Mean nearest-neighbour distance and band gap of crystals of space group Pm-3m that contain oxygen, calculated

The table gives mean nearest-neighbour distance and band gap of 13 crystals of space group Pm-3m that contain oxygen. These are calculated values, obtained with PBEsol in VASP.

```
crystal,mean nearest-neighbour distance (Å),band gap (eV)
Mg4SeO3,2.324,3.116
Na3ClO,2.427,2.071
SrMg3O4,2.283,1.984
Ce3ZrO8,2.261,1.947
Ce3HfO8,2.248,1.918
Ba4SO3,2.885,1.798
Zr3SnO8,2.198,0.378
Sr3GeO,2.711,0.000
Y4O,2.640,0.000
Mg3SiO,2.266,0.000
Zn3CuO4,2.126,0.000
Zn4S3O,2.433,0.000
ZnSn3O4,2.447,0.000
```

The mean nearest-neighbour distance of Ba4SO3 is the largest in the set (2.885 Å). The mean nearest-neighbour distance of Zn3CuO4 is the smallest (2.126 Å). Knowing the mean nearest-neighbour distance of a crystal in this table does not help predict its band gap. Na3ClO and Zn4S3O have nearly the same mean nearest-neighbour distance (2.427 Å and 2.433 Å). Their band gap differs clearly: 2.071 eV against 0.000 eV.